Crystals that contain niobium: calculated minimum direct gap and volume per atom

The table below lists the minimum direct gap and volume per atom of 10 crystals that contain niobium, all of which were calculated with WC in SIESTA 5.4.2.

```
crystal    structure  minimum direct gap (eV)  volume per atom (Å³)
TaNb3N4         Pmm2                    0.624                  10.8
Nb2MoO8         Cmm2                    1.546                  14.0
Cs2TaNbO6       Pmm2                    2.668                  17.5
LiNbO3           R3c                    3.323                  10.6
LiNbO3          C2/m                    3.615                  12.0
NbVO5             Cm                    1.858                  13.0
TaNbN2            Cm                    0.703                  10.7
NbGaC2        P6_3mc                    0.577                  13.4
K2TaNbO6       Fm-3m                    1.658                  12.7
Y3NbO7          Cmmm                    2.656                  13.3
```

Of all the entries, Cs2TaNbO6 shows the largest volume per atom, namely 17.5 Å³, and LiNbO3 (R3c) the smallest, namely 10.6 Å³. Within this set, the volume per atom does not follow the minimum direct gap in any recognisable way. Cs2TaNbO6 and Y3NbO7 have almost the same minimum direct gap (2.668 eV and 2.656 eV), yet their volume per atom differs clearly, at 17.5 Å³ and 13.3 Å³.